Below are effective hole mass and density for 9 crystals that contain barium. All numbers come from our own PBEsol calculations in VASP.

| crystal | structure | hole mass (mₑ) | density (g/cm³) |
|---|---|---|---|
| BaSr2Al3Ge3H3 | R3 | 0.748 | 4.379 |
| Ba4S3O | Pm-3m | 1.201 | 4.655 |
| BaSrMo2O8 | I-4 | 2.675 | 4.902 |
| Ba4Sb2O | I4/mmm | 0.207 | 5.381 |
| BaSe | CsCl type | 0.343 | 5.994 |
| Ba3Ta2SnO9 | P6_3/mmc | 0.845 | 7.111 |
| BaHfAl2O6 | I-42m | 0.962 | 7.235 |
| Ba3Ta2SnO9 | P-3m1 | 0.500 | 7.490 |
| Ba3Hf2TiO9 | P-3m1 | 1.134 | 7.740 |

For this set, knowing the density tells us little about the effective hole mass. The effective hole mass is largest for BaSrMo2O8 (2.675 mₑ) and smallest for Ba4Sb2O (0.207 mₑ).